### Crystals of three elements: heat capacity at 300 K, elastic constant C12 and volume per atom from calculations

What you see in the table are the heat capacity at 300 K, elastic constant C12 and volume per atom of 9 crystals of three elements, calculated with PET-OMAD-S using UPET.

```
crystal            isobaric heat capacity at 300 K (J/(K·mol of atoms))  C12 (GPa)  volume per atom (Å³)
Al3InP4 (P-4m2)                                                   21.28       36.4                  21.6
AgInTe2 (R-3m)                                                    25.64       38.0                  26.1
GaBP2 (P-4m2)                                                     19.25       46.9                  15.4
AlGa3P4 (R3m)                                                     21.70       49.8                  20.2
NaLaS2 (R-3m)                                                     23.82       52.4                  25.0
PtBiSe (P2_13)                                                    24.56       73.6                  22.3
BaPdAs (P-6m2)                                                    25.00       76.0                  25.4
InB3P4 (I-42m)                                                    17.76       81.6                  14.3
LuRu2Sn (Heusler)                                                 24.31      104.7                  16.8
```

If you scan the heat capacity at 300 K column, the top value belongs to AgInTe2 with 25.64 J/(K·mol of atoms) and the bottom value to InB3P4 with 17.76 J/(K·mol of atoms). Roughly speaking, the crystals that have the higher heat capacity at 300 K are also the ones with the larger volume per atom, though there are exceptions. LuRu2Sn and Al3InP4 go against the trend. LuRu2Sn has the higher heat capacity at 300 K of the two (24.31 J/(K·mol of atoms) versus 21.28 J/(K·mol of atoms)), but its volume per atom of 16.8 Å³ is smaller than the 21.6 Å³ we get for Al3InP4. If we split the table, the 4 crystals that contain phosphorus average 20.00 J/(K·mol of atoms) in heat capacity at 300 K, and the others average 24.67 J/(K·mol of atoms). For PtBiSe and LuRu2Sn the heat capacity at 300 K is almost equal, 24.56 J/(K·mol of atoms) versus 24.31 J/(K·mol of atoms). The volume per atom is not: 22.3 Å³ versus 16.8 Å³.